Calculated with r2SCAN in VASP, the volume per atom, minimum direct gap and density of 10 crystals of space group P-3m1 that contain germanium are listed here.

| crystal | volume per atom (Å³) | minimum direct gap (eV) | density (g/cm³) |
|---|---|---|---|
| Hf2GeN4 | 13.59 | 0.9 | 8.5 |
| Ge2PbTe3 | 29.28 | 0.6 | 6.9 |
| Ge2PbSe3 | 24.46 | 0.2 | 6.7 |
| GeSn2Te3 | 30.42 | 0.2 | 6.3 |
| Ge2SnTe3 | 28.40 | 0.2 | 6.3 |
| Ge3Te2Se | 25.05 | 0.2 | 6.1 |
| Mg2GeO4 | 10.93 | 4.2 | 4.0 |
| K2GeF6 | 13.94 | 7.1 | 3.5 |
| Si2Ge | 20.94 | 1.3 | 3.4 |
| Si5Ge | 20.52 | 1.4 | 2.9 |

GeSn2Te3 has the largest volume per atom in the table, 30.42 Å³. The smallest belongs to Mg2GeO4, with 10.93 Å³. Where the volume per atom is larger, the minimum direct gap is mostly smaller. Ge2PbTe3 and Ge2PbSe3 go against this tendency. The volume per atom of Ge2PbTe3 is 29.28 Å³ and that of Ge2PbSe3 is 24.46 Å³, but the minimum direct gap of Ge2PbTe3, 0.6 eV, is larger than that of Ge2PbSe3, 0.2 eV. The 4 crystals that contain tellurium have a mean volume per atom of 28.29 Å³, the others one of 17.40 Å³.